Comparison of change in volume per atom, maximum gap near the Fermi level, distance to the site's neighbours and substitution energy across tantalum-doped crystals

The table lists the change in volume per atom, maximum gap near the Fermi level, distance to the site's neighbours and substitution energy of 12 tantalum-doped crystals, calculated with PBE in VASP.

```
crystal     crystal structure                                                               defect  change in volume (%)  max. gap near the Fermi level (eV)  mean distance to neighbours (Å)  substitution energy (eV)
Sr2TiPbO6                P4mm                                           Ta-doped, cell of 40 atoms                 1.351                                0.37                            1.840                     -0.20
Ba3SrNb2O9              P-3m1                                           Ta-doped, cell of 30 atoms                -0.124                                3.06                            1.916                     -0.53
WMoO6                    Amm2                                           Ta-doped, cell of 32 atoms                 0.130                                1.34                            1.918                     -1.12
ZrSiO4                  I-4m2  Ta-doped, −3.6% biaxial strain in the (001) plane, cell of 30 atoms                -0.539                                3.01                            1.946                      3.07
Zr3HfO8                  Amm2                                           Ta-doped, cell of 24 atoms                -0.707                                3.82                            2.003                      3.38
ZrHfTi2O8                Imm2                                           Ta-doped, cell of 36 atoms                 1.255                                2.41                            2.007                      0.81
HfTiO4                  I-4m2                                           Ta-doped, cell of 30 atoms                 1.539                                2.66                            2.009                      0.63
Ba2MgWO6                Fm-3m                                           Ta-doped, cell of 40 atoms                 0.842                                2.89                            2.011                     -0.18
BaTiFe2O6                  R3                                           Ta-doped, cell of 40 atoms                 1.891                                0.81                            2.020                     -0.05
Mg2Zr3O8               P6_3mc                                           Ta-doped, cell of 26 atoms                -0.726                                3.58                            2.064                      2.70
HfSiO4               I4_1/amd                                           Ta-doped, cell of 36 atoms                -0.102                                3.91                            2.180                      4.13
NbTl3Se4                I-43m                                           Ta-doped, cell of 32 atoms                 0.246                                2.13                            2.418                     -0.01
```

Where the maximum gap near the Fermi level is larger, the change in volume per atom is mostly smaller. Compare Ta-doped HfTiO4 and Ta-doped WMoO6. The maximum gap near the Fermi level is larger for Ta-doped HfTiO4 (2.66 eV) than for Ta-doped WMoO6 (1.34 eV), while the change in volume per atom is larger for Ta-doped HfTiO4 (1.539 %) than for Ta-doped WMoO6 (0.130 %). Of all entries, Ta-doped HfSiO4 has the largest maximum gap near the Fermi level, at 3.91 eV. Ta-doped Sr2TiPbO6 has the smallest, at 0.37 eV. The defects are neutral. Their energies refer to atoms exchanged with the pure elements.